**Table of lattice parameter a, minimum direct gap and density for crystals of space group R3m that contain selenium**

This table gives lattice parameter a, minimum direct gap and density for 12 crystals of space group R3m that contain selenium. The values are not measured. They were calculated with PBE+D4, using CP2K.

```
crystal	a (Å)	minimum direct gap (eV)	density (g/cm³)
Al2SeS	3.6375	2.32	3.02
Al4TeSeS2	3.7252	1.13	3.27
Ga4TeSeS2	3.7684	0.31	4.76
GaSe	3.7751	0.70	5.08
GaInSe2	3.9007	0.31	5.30
CuSbSeO	4.0032	0.95	6.16
In4TeSeS2	4.0426	0.20	5.22
GaInTeSe	4.0617	0.27	5.50
MgZnSe2	4.1177	1.54	4.16
ZnCdSe2	4.1655	0.66	5.39
Sb2Te2Se	4.2228	0.18	6.40
Bi2Sb2Te3Se3	4.2283	0.20	7.06
```

When the crystals are compared by lattice parameter a, those with a larger lattice parameter a mostly also have a higher density. Compare MgZnSe2 and GaInSe2. MgZnSe2 has the larger lattice parameter a, 4.1177 Å against 3.9007 Å. Its density, however, is lower: 4.16 g/cm³ against 5.30 g/cm³.

Split the table in two groups. The 4 crystals that contain sulfur have a mean lattice parameter a of 3.7934 Å, and all others have a mean of 4.0594 Å. The lattice parameter a is largest for Bi2Sb2Te3Se3, at 4.2283 Å, and smallest for Al2SeS, at 3.6375 Å. The series Al4TeSeS2 3.7252 Å, Ga4TeSeS2 3.7684 Å, In4TeSeS2 4.0426 Å differs in one element only, which moves down a group of the periodic table. Along the series the lattice parameter a increases at every step.